For 8 crystals of space group Pnma that contain bromine we calculated the density and band gap with PBEsol in VASP, and the table collects the results.

```
crystal   density (g/cm³)  band gap (eV)
PbHBrO              6.833           3.00
PbBr2               6.818           3.05
Na2ZnBr4            3.475           3.75
BaBr2               5.024           4.10
KPbBr3              4.966           3.25
BiBrO               7.884           2.63
InNiBr3             5.574           0.00
RbPbBr3             5.102           2.68
```

As a rough pattern, crystals with a larger band gap tend to have a lower density, though not every pair follows it. PbHBrO and InNiBr3 go against the trend. PbHBrO has the larger band gap of the two (3.00 eV versus 0.00 eV), but its density of 6.833 g/cm³ is higher than the 5.574 g/cm³ we get for InNiBr3. There is a further exception when you compare PbBr2 with RbPbBr3. The band gap of PbBr2 is larger (3.05 eV versus 2.68 eV). Its density is nevertheless higher, 6.818 g/cm³ against 5.102 g/cm³ for RbPbBr3.